**Band gap and effective electron mass of crystals of four elements**

Below are 12 crystals of four elements. For each, band gap and effective electron mass were computed with PBE in CP2K. The structures were relaxed beforehand with r2SCAN.

| crystal | structure | band gap (eV) | electron mass (mₑ) |
|---|---|---|---|
| YScSi2O7 | C2/m | 4.56 | 2.1 |
| Sr2HfTiO6 | Pmm2 | 2.26 | 1.3 |
| BaZr2SnO6 | Cmcm | 2.50 | 0.6 |
| SrTi2SnO6 | P4/mmm | 1.52 | 0.6 |
| Li2TaNbO6 | Pmm2 | 2.54 | 0.6 |
| LaYH6O6 | P-6 | 3.92 | 0.5 |
| CaZrIn2O6 | R32 | 2.69 | 0.5 |
| LuY2ScO6 | I-42m | 1.72 | 0.4 |
| Sr2TiPbO6 | Fm-3m | 1.90 | 0.4 |
| YSc2In2N5 | Amm2 | 0.58 | 0.3 |
| YSc2In2N5 | Cmmm | 0.58 | 0.1 |
| Al2InAs2P | I-4m2 | 1.22 | 0.1 |

Of the crystals, 9 contain oxygen. Their mean band gap is 2.62 eV, against 0.79 eV for the others. Band gap and effective electron mass go together, as a rule. A larger band gap mostly comes with a larger effective electron mass. LaYH6O6 breaks the tendency. With 3.92 eV, its band gap is larger than the 2.26 eV of Sr2HfTiO6. Its effective electron mass of 0.5 mₑ is smaller than the 1.3 mₑ of Sr2HfTiO6. A further exception: CaZrIn2O6 has a larger band gap than SrTi2SnO6 (2.69 eV vs. 1.52 eV), but its effective electron mass is smaller (0.5 mₑ vs. 0.6 mₑ).